Crystals of space group P1: volume per atom and density

The following table presents calculated values of the volume per atom and density for 13 crystals of space group P1. The calculations were performed in VASP with PBE. The mean atomic mass listed in the table is not a result of the calculations but follows directly from the chemical formula.

```
crystal        mean atomic mass (u)  volume per atom (Å³)  density (g/cm³)
W2C3                          80.74                  10.3            12.97
Hf6F                         155.71                  20.1            12.86
Ge                            72.63                  20.2             5.96
ZnInP                         70.39                  23.0             5.09
BaTe                         132.47                  44.5             4.94
ZrSi2                         49.13                  17.4             4.70
Al3InSb4                      85.35                  31.7             4.47
Mg3Cd2Te5                     93.57                  35.2             4.41
Mg3Te                         50.13                  24.2             3.44
Al5Ga4In2BP12                 42.75                  20.8             3.42
KF                            29.05                  20.1             2.40
BaAlH6                        21.30                  14.8             2.39
Be                             9.01                   7.9             1.90
```

In most cases, a higher density is accompanied by a higher mean atomic mass. Compared with Mg3Cd2Te5, ZnInP has the higher density (5.09 g/cm³ against 4.41 g/cm³) and nevertheless the lower mean atomic mass (70.39 u against 93.57 u), contrary to the tendency. Since density is the mean atomic mass divided by the volume per atom, heavier atoms can be offset by a larger volume. This is the case for Mg3Cd2Te5, whose volume per atom of 35.2 Å³ exceeds the 23.0 Å³ of ZnInP, so that Mg3Cd2Te5 is the less dense crystal. A similar density, 12.97 g/cm³ for W2C3 and 12.86 g/cm³ for Hf6F, does not imply a similar mean atomic mass: the values are 80.74 u and 155.71 u. PBE usually gives volumes slightly larger than measured ones, and therefore densities that are slightly too low.